Using VASP 6.6.1, the defect formation energy and density of states near the Fermi level were calculated at the PBE level for 11 tin interstitials, and the values are summarised in the following table.

```
crystal     crystal structure                                                                      defect  defect formation energy (eV)  DOS within 0.4 eV of the Fermi level (states/eV per atom)
ZnSnN2                  P-6m2                                           Sn interstitial, cell of 33 atoms                          4.16                                                       0.09
TaSi3SnC3                Pmm2                                           Sn interstitial, cell of 33 atoms                         -0.16                                                       0.14
SnGeSiC                  P3m1                                           Sn interstitial, cell of 37 atoms                          4.43                                                       0.16
Si3Sn                    Pmma                                           Sn interstitial, cell of 33 atoms                          1.52                                                       0.21
GeSn3                   P-4m2  Sn interstitial, −1.6% biaxial strain in the (001) plane, cell of 33 atoms                          1.94                                                       0.24
GeSn                   P2_1/m                                           Sn interstitial, cell of 25 atoms                          2.09                                                       0.25
Sn4As3                   R-3m                                           Sn interstitial, cell of 29 atoms                          1.78                                                       0.34
CdPt2Sn                 P-6m2                                           Sn interstitial, cell of 33 atoms                          0.26                                                       0.36
AgSn2                fluorite                                           Sn interstitial, cell of 25 atoms                          0.89                                                       0.43
CoSn2                  I4/mcm                                           Sn interstitial, cell of 25 atoms                          4.65                                                       0.51
CaZrIn3Sn3               P4mm                                           Sn interstitial, cell of 33 atoms                          1.68                                                       0.52
```

The data show no consistent trend linking the defect formation energy to the density of states near the Fermi level. A similar density of states near the Fermi level does not imply a similar defect formation energy: the Sn interstitial in CoSn2 and the Sn interstitial in CaZrIn3Sn3, at 0.51 states/eV per atom and 0.52 states/eV per atom, have defect formation energies of 4.65 eV and 1.68 eV respectively. At 4.65 eV, the defect formation energy of the Sn interstitial in CoSn2 is the highest in the set. The lowest value, -0.16 eV, belongs to the Sn interstitial in TaSi3SnC3. In each case the defect carries no charge, and the energy is referenced to exchange of atoms with the pure elements.